**Table of change in volume per atom and distance to the site's neighbours for point defects in crystals that contain nitrogen**

This step of the workflow collects the change in volume per atom and distance to the site's neighbours of 9 point defects in crystals that contain nitrogen, each calculated with PET-OMat-S using UPET.

| crystal | crystal structure | defect | change in volume (%) | mean distance to neighbours (Å) |
|---|---|---|---|---|
| Al6Ga2P3N5 | R3m | Sn-doped, cell of 48 atoms | 1.10 | 2.56 |
| HfTi3N2 | Amm2 | 16.7% Sn | 4.35 | 2.46 |
| Mg2SiGeN4 | P2_1 | Bi-doped, cell of 32 atoms | 3.64 | 2.38 |
| Mg2PN3 | Cmc2_1 | Na-doped, cell of 48 atoms | 1.04 | 2.30 |
| Nb3MoN4 | P-6m2 | 25% C | 0.96 | 2.20 |
| TaNbN | P31m | C-doped, cell of 27 atoms | 0.42 | 2.18 |
| Ti2NbVN4 | Pmmm | 25% H | -2.17 | 2.17 |
| Ga4PN3 | P3m1 | Mg-doped, cell of 32 atoms | 0.65 | 2.07 |
| MgCN2 | P6_3/mmc | 25% B | 0.27 | 1.33 |

Across most of the table, the crystals with a larger distance to the site's neighbours are also the ones with a larger change in volume per atom. One exception is Sn-doped Al6Ga2P3N5 compared with HfTi3N2 with 16.7% Sn: its distance to the site's neighbours is larger, 2.56 Å against 2.46 Å, but its change in volume per atom of 1.10 % is smaller than the 4.35 % of HfTi3N2 with 16.7% Sn. The largest distance to the site's neighbours in the table belongs to Sn-doped Al6Ga2P3N5 (2.56 Å), and the smallest to MgCN2 with 25% B (1.33 Å).